Calculated degrees of spin polarisation near the Fermi level of crystals of space group P6_3/mmc

We calculated the degrees of spin polarisation near the Fermi level of 6 crystals of space group P6_3/mmc with optB86b-vdW. The calculations used VASP. The table gives the results. Before these calculations, all structures had been relaxed with PBEsol. The mean atomic mass comes from the chemical formula, not from the calculations.

| crystal | mean atomic mass (u) | degree of spin polarisation (%) |
|---|---|---|
| Fe3Ge | 60 | 29.21 |
| MnCoSi | 47 | 21.61 |
| MnCoSn | 78 | 17.64 |
| Fe3Si | 49 | 0.30 |
| MnCoGe | 62 | 11.49 |
| Fe3Sn | 72 | 13.13 |

The degree of spin polarisation near the Fermi level is highest for Fe3Ge, at 29.21 %, and lowest for Fe3Si, at 0.30 %. We find no clear link between mean atomic mass and degree of spin polarisation near the Fermi level in these crystals. Along Fe3Si 0.30 %, Fe3Ge 29.21 %, Fe3Sn 13.13 %, the degree of spin polarisation near the Fermi level changes direction. The series differs in one element, which moves down its group.